# Density of states near the Fermi level, lattice parameter a and density of crystals of space group Pm-3: calculated values

For each of 14 crystals of space group Pm-3, the density of states near the Fermi level, lattice parameter a and density were calculated with PBE using VASP 6.6.1 and are given in the table below.

\begin{tabular}{lrrr}
\hline
crystal & DOS within 0.2 eV of the Fermi level (states/eV per atom) & a (Å) & density (g/cm³) \\
\hline
Lu6CdAu & 1.22 & 5.9138 & 10.9 \\
Lu6AuHg & 1.17 & 5.8884 & 11.8 \\
Ta6SnPb & 1.12 & 5.3485 & 15.3 \\
Ta6ZnNi & 1.41 & 5.1371 & 14.8 \\
Nb6ZnNi & 1.45 & 5.1242 & 8.4 \\
TiAlMo6 & 0.72 & 5.0041 & 8.6 \\
AlW6Si & 0.46 & 4.9738 & 15.6 \\
V6SnSb & 0.97 & 4.9478 & 7.5 \\
NiRhMo6 & 1.25 & 4.9356 & 10.2 \\
V6FeAu & 1.06 & 4.7616 & 8.6 \\
V6PdSi & 1.71 & 4.7591 & 6.8 \\
V6FePt & 0.75 & 4.7338 & 8.7 \\
V6FePd & 0.85 & 4.7300 & 7.3 \\
V6FeNi & 0.88 & 4.6573 & 6.9 \\
\hline
\end{tabular}

The extremes of lattice parameter a are 5.9138 Å for Lu6CdAu and 4.6573 Å for V6FeNi. Most crystals with a higher density also show a larger lattice parameter a. The tendency does not hold for AlW6Si and Lu6CdAu. Although AlW6Si has the higher density, 15.6 g/cm³ against 10.9 g/cm³, its lattice parameter a of 4.9738 Å is smaller than the 5.9138 Å of Lu6CdAu. The lattice parameter a increases steadily down the group in the series V6FeNi 4.6573 Å, V6FePd 4.7300 Å, V6FePt 4.7338 Å. For the 3 crystals that contain gold, the mean lattice parameter a is 5.5213 Å, compared with 4.9410 Å for the others.